## Calculated maximum shift of a host atom and outward shift of the neighbours for point defects in crystals that contain platinum

For 15 point defects in crystals that contain platinum, the maximum shift of a host atom and outward shift of the neighbours were calculated with MACE-MPA-0 using MACE, and the table gives the results.

| crystal | crystal structure | defect | max. shift of a host atom (Å) | mean outward shift of neighbours (Å) |
|---|---|---|---|---|
| Pt2Si3 | P6_3/mmc | Pt-on-Si antisite (4-fold site), cell of 30 atoms | 0.466 | 0.359 |
| AlPt | P2_13 | Al-on-Pt antisite, cell of 32 atoms | 0.130 | 0.104 |
| PdPtS4 | – | S-on-Pd antisite, sheet, cell of 36 atoms | 0.044 | 0.019 |
| Mn2Ni3Pt3 | P4mm | Mn-on-Ni antisite (next to 4 Mn, 6 Ni and 2 Pt), cell of 32 atoms | 0.107 | 0.017 |
| Ti2AlPt2As | Pmn2_1 | Al-on-Ti antisite (next to 2 Al, 3 As, 6 Pt and 4 Ti), cell of 24 atoms | 0.091 | 0.005 |
| PdPt2 | CdI2 type | Pd-on-Pt antisite, cell of 27 atoms | 0.006 | −0.002 |
| BaSrPt2As2 | P-3m1 | Ba vacancy, cell of 23 atoms | 0.057 | −0.005 |
| CoPt | P4/mmm | Co vacancy, cell of 31 atoms | 0.037 | −0.009 |
| K2PtC2 | P-3m1 | Pt vacancy, cell of 29 atoms | 0.095 | −0.020 |
| TiPtSi | Pnma | Ti vacancy, cell of 23 atoms | 0.102 | −0.025 |
| CuPt | R-3m | Cu-on-Pt antisite, cell of 32 atoms | 0.030 | −0.028 |
| Ni3Pd2PtSi3 | Amm2 | Pd vacancy, cell of 35 atoms | 0.122 | −0.029 |
| LiZnPt6 | P4/mmm | Pt vacancy (next to 2 Li, 8 Pt and 2 Zn), cell of 31 atoms | 0.101 | −0.046 |
| Fe6CoPt | R-3m | Fe-on-Pt antisite, cell of 32 atoms | 0.087 | −0.046 |
| Pt2MoSi3 | Pmc2_1 | Pt vacancy (5-fold site), cell of 23 atoms | 0.188 | −0.119 |

The outward shift of the neighbours and the maximum shift of a host atom vary here without an evident connection.